# The densities of states near the Fermi level of crystals of three elements from calculation

I calculated the densities of states near the Fermi level of 16 crystals of three elements with RPBE, using ABINIT, and collect the results in the table below. The structures used here had been relaxed with PBE in advance. The mean atomic mass column requires no calculation, as it is determined by the formula of each crystal.

```
crystal	structure	DOS within 0.2 eV of the Fermi level (states/eV per atom)	mean atomic mass (u)
OsWP4	Cm	0.16	83
Sc3TiN4	Pm-3m	0.17	30
SiGe2C	Pmm2	0.23	46
NbW2Si6	C222	0.25	70
TiNbSi4	F222	0.26	42
Ti2NbSi6	C222	0.31	40
InCu6Sn	P4/mmm	0.31	77
Cu6AuSn	P4/mmm	0.33	87
HfTaN2	P-6m2	0.33	97
ReWP4	Cm	0.34	82
Ta2NbSi6	C222	0.37	69
Nb2AlC	P6_3/mmc	0.40	56
ScNbH2	Pmmm	0.46	35
NbV2Si6	C222	0.51	40
HfRuN2	P-6m2	0.72	77
IrTeSe	Pmn2_1	0.83	133
```

I see no systematic connection between the density of states near the Fermi level and the mean atomic mass in these data.